Crystals of space group P-62m: lattice parameter a and density

The table lists the lattice parameter a and density of 6 crystals of space group P-62m, calculated with SOGGA in VASP.

```json
[
  {"crystal": "TiNiGe", "a (Å)": 6.1598, "density (g/cm³)": 7.4},
  {"crystal": "TiPdGe", "a (Å)": 6.5289, "density (g/cm³)": 8.3},
  {"crystal": "TiRuGe", "a (Å)": 6.5298, "density (g/cm³)": 8.4},
  {"crystal": "Ni2Ge", "a (Å)": 6.5241, "density (g/cm³)": 9.2},
  {"crystal": "NiPdGe", "a (Å)": 6.8394, "density (g/cm³)": 10.1},
  {"crystal": "Pd2Ge", "a (Å)": 6.7259, "density (g/cm³)": 10.9}
]
```

The density ranges from 7.4 g/cm³ for TiNiGe to 10.9 g/cm³ for Pd2Ge. Density and lattice parameter a tend to rise together: a higher density mostly means a larger lattice parameter a. The tendency fails for Ni2Ge compared with TiPdGe: density 9.2 g/cm³ against 8.3 g/cm³, yet lattice parameter a 6.5241 Å against 6.5289 Å, so its lattice parameter a is smaller despite its higher density.